The following table covers 10 crystals of space group P-3m1 that contain bismuth. The band gap, density and lattice parameter a given there were calculated in Quantum ESPRESSO with PBEsol.

```
crystal     band gap (eV)  density (g/cm³)   a (Å)
ScAl2BiO6             1.9              5.9  3.3293
ScAu2BiO4             1.1              9.5  3.4050
Bi2O3                 1.0             10.2  3.8488
Bi2SO2                1.6              8.8  3.9449
Mg2CdBi2              0.0              6.8  4.6838
CaMg2Bi2              0.5              5.7  4.7350
NaLi2LaBi2            0.2              6.5  4.7838
SrMg2Bi2              0.5              5.9  4.7952
SrCd2Bi2              0.0              7.7  4.8201
BaMg2Bi2              0.5              6.0  4.8617
```

There is a general tendency for the band gap to be smaller where the lattice parameter a is larger. This does not hold for BaMg2Bi2 and Mg2CdBi2. The lattice parameter a of BaMg2Bi2 is larger, at 4.8617 Å against 4.6838 Å, but its band gap is larger, at 0.5 eV against 0.0 eV. The mean band gap is 1.4 eV for the 4 crystals that contain oxygen, against 0.3 eV for the rest. Band gaps calculated with PBEsol are usually smaller than measured ones.